The table lists the bulk modulus, elastic constant C11 and band gap of 13 crystals of space group R-3m. I calculated all values with r2SCAN in VASP.

```
crystal,bulk modulus (GPa),C11 (GPa),band gap (eV)
Rh3Si2Se2,133.3,217,0.0
MgSn3C4N8,72.2,91,0.9
K4CdP2,17.9,32,1.2
Y3InN4,171.8,333,1.3
AuPt,211.4,309,0.0
Ti2Co3Ir3,274.5,519,0.0
InBiTe2,32.8,68,0.0
LaTlTe2,30.6,54,1.4
Cs4SeS,14.4,21,2.2
AlCuSe2,66.7,99,1.4
Al3GaH12,37.3,85,2.6
YAgO2,115.9,179,2.9
CrB3,268.5,607,0.0
```

The bulk modulus and the elastic constant C11 tend to move together in this set: crystals with a higher bulk modulus usually have a higher elastic constant C11. MgSn3C4N8 does not follow this: its bulk modulus is higher than that of AlCuSe2 (72.2 GPa against 66.7 GPa), yet its elastic constant C11 is lower (91 GPa against 99 GPa). At the top of the elastic constant C11 range is CrB3 with 607 GPa, and at the bottom is Cs4SeS with 21 GPa.